## Crystals that contain fluorine: minimum optical phonon frequency, band gap and maximum zone-centre phonon frequency without LO shift

Each row gives minimum optical phonon frequency, band gap and maximum zone-centre phonon frequency without LO shift for one of 6 crystals that contain fluorine. The values come from PBE calculations in the unnamed code.

| crystal | structure | min. optical phonon at Γ (cm⁻¹) | band gap (eV) | max. phonon at Γ, no LO shift (cm⁻¹) |
|---|---|---|---|---|
| AlF3 | R-3c | 67.7 | 7.6 | 678.5 |
| CaLiF3 | cubic perovskite | −97.1 | 6.5 | 535.3 |
| CdSnF6 | R-3 | 76.0 | 3.9 | 570.0 |
| La4N3F3 | P2/m | −80.0 | 1.0 | 537.0 |
| Hf2Pb2N3F3 | Pmmm | −196.5 | 0.0 | 800.6 |
| CoSnPF | P4/mmm | −119.9 | 0.0 | 353.4 |

In most cases, the crystal with the larger band gap also has the higher minimum optical phonon frequency. AlF3 and CdSnF6 go against this tendency. AlF3 has the larger band gap of the two (7.6 eV against 3.9 eV). Yet its minimum optical phonon frequency is lower: 67.7 cm⁻¹ against 76.0 cm⁻¹. In the table below, a phonon frequency with a minus sign is imaginary. The structure is then not stable in the form given.